For this table we took 9 crystals that contain silicon and ran PBEsol calculations in GPAW 26.7.0 to get their density, formation energy and volume per atom. The mean atomic mass column came from the formulas, not from the calculations.

| crystal | structure | density (g/cm³) | formation energy (eV/atom) | mean atomic mass (u) | volume per atom (Å³) |
|---|---|---|---|---|---|
| Fe6SiGe2 | P-62m | 7.904 | -0.22 | 56.5 | 11.87 |
| Si5C3 | P3m1 | 2.965 | 0.24 | 22.1 | 12.35 |
| Ti2SiC | P-6m2 | 4.370 | -0.56 | 34.0 | 12.90 |
| TiV4Si3 | I4/mcm | 5.319 | -0.61 | 42.0 | 13.11 |
| TiNiSi4 | R-3m | 4.177 | -0.42 | 36.5 | 14.50 |
| PtMo6Si | Pm-3 | 11.181 | -0.26 | 99.9 | 14.83 |
| ZrTi3Si4 | Pmmm | 4.801 | -0.60 | 43.4 | 15.01 |
| Zr2TiTaSi4 | Pm | 6.793 | -0.84 | 65.5 | 16.00 |
| ZrTiSi2O8 | P-4m2 | 2.030 | -2.94 | 26.9 | 22.04 |

Crystals whose volume per atom was larger usually had a formation energy that was lower, with some exceptions. Take PtMo6Si and Ti2SiC. PtMo6Si had a larger volume per atom (14.83 Å³ vs. 12.90 Å³) but a higher formation energy (-0.26 eV/atom vs. -0.56 eV/atom), which went against the trend. ZrTiSi2O8 stood out with the largest volume per atom of the set, 22.04 Å³, and Fe6SiGe2 with the smallest volume per atom, 11.87 Å³. We grouped together the 3 crystals that contain zirconium. Their volume per atom averaged 17.68 Å³, while the other crystals averaged 13.26 Å³.